Crystals of three elements: effective electron mass, effective hole mass and minimum direct gap

The effective electron mass, effective hole mass and minimum direct gap of 10 crystals of three elements were calculated with PW91, using SIESTA, and are collected in the table. All structures were first relaxed using PBEsol. The mean atomic mass needs no calculation beyond the formula itself.

| crystal | electron mass (mₑ) | hole mass (mₑ) | minimum direct gap (eV) | mean atomic mass (u) |
|---|---|---|---|---|
| Lu2ZnS4 (spinel) | 0.2 | 0.4 | 0.496 | 78 |
| AlGa2As3 (P3m1) | 0.1 | 0.1 | 0.719 | 65 |
| VGaC2 (P6_3mc) | 0.6 | 0.8 | 1.045 | 36 |
| Ga2CdTe4 (I-4) | 0.1 | 0.2 | 1.199 | 109 |
| KAsO2 (R-3m) | 0.4 | 2.0 | 1.669 | 37 |
| ScAlN2 (R-3m) | 0.4 | 0.5 | 2.571 | 25 |
| Mg4CdO5 (I4/mmm) | 0.3 | 0.6 | 2.866 | 29 |
| ScGaN2 (R-3m) | 0.5 | 0.6 | 2.900 | 36 |
| SnSiO4 (C222_1) | 0.6 | 3.5 | 3.013 | 35 |
| ZrSO (P2_13) | 0.9 | 0.6 | 3.030 | 46 |

On the whole, the effective hole mass is larger where the effective electron mass is larger. The tendency does not hold for ZrSO and KAsO2. Although ZrSO has the larger effective electron mass of the two (0.9 mₑ, 0.4 mₑ), its effective hole mass of 0.6 mₑ is smaller than the 2.0 mₑ of KAsO2.